### Substitution energy and maximum atomic spin moment of arsenic-doped crystals that contain selenium

The following data cover 7 arsenic-doped crystals that contain selenium. For each crystal they give the substitution energy and maximum atomic spin moment, calculated with PBE in VASP 6.6.1.

```json
[
  {"crystal": "BiSbTe2Se", "crystal structure": "–", "defect": "As-doped, sheet, cell of 20 atoms", "substitution energy (eV)": 1.1, "max. spin moment of an atom (μB)": 0.13},
  {"crystal": "LiPSe2", "crystal structure": "Cc", "defect": "As-doped, +2.4% biaxial strain in the (100) plane, cell of 32 atoms", "substitution energy (eV)": 1.1, "max. spin moment of an atom (μB)": 0.18},
  {"crystal": "GaAgSe2", "crystal structure": "I-42d", "defect": "As-doped, cell of 32 atoms", "substitution energy (eV)": 1.3, "max. spin moment of an atom (μB)": 0.18},
  {"crystal": "GeSe", "crystal structure": "–", "defect": "As-doped, sheet, cell of 32 atoms", "substitution energy (eV)": 1.4, "max. spin moment of an atom (μB)": 0.22},
  {"crystal": "Sn2SeS3", "crystal structure": "R-3m", "defect": "As-doped, cell of 24 atoms", "substitution energy (eV)": 1.6, "max. spin moment of an atom (μB)": 0.23},
  {"crystal": "BaSeS", "crystal structure": "Cc", "defect": "As-doped, cell of 24 atoms", "substitution energy (eV)": 1.3, "max. spin moment of an atom (μB)": 0.24},
  {"crystal": "MgZnSeS", "crystal structure": "Pmm2", "defect": "As-doped, cell of 32 atoms", "substitution energy (eV)": 2.4, "max. spin moment of an atom (μB)": 0.30}
]
```

As-doped MgZnSeS shows the largest maximum atomic spin moment in the table, with 0.30 μB. As-doped BiSbTe2Se lies at the other end, with 0.13 μB. Where the maximum atomic spin moment is larger, the substitution energy is usually higher as well. One exception concerns As-doped BaSeS and As-doped GeSe. Of the two, As-doped BaSeS has the larger maximum atomic spin moment, at 0.24 μB compared with 0.22 μB. Its substitution energy of 1.3 eV is nevertheless lower than the 1.4 eV found for As-doped GeSe. Crystals that contain sulfur number 3 in this table. Their mean maximum atomic spin moment is 0.26 μB, compared with 0.18 μB for the others.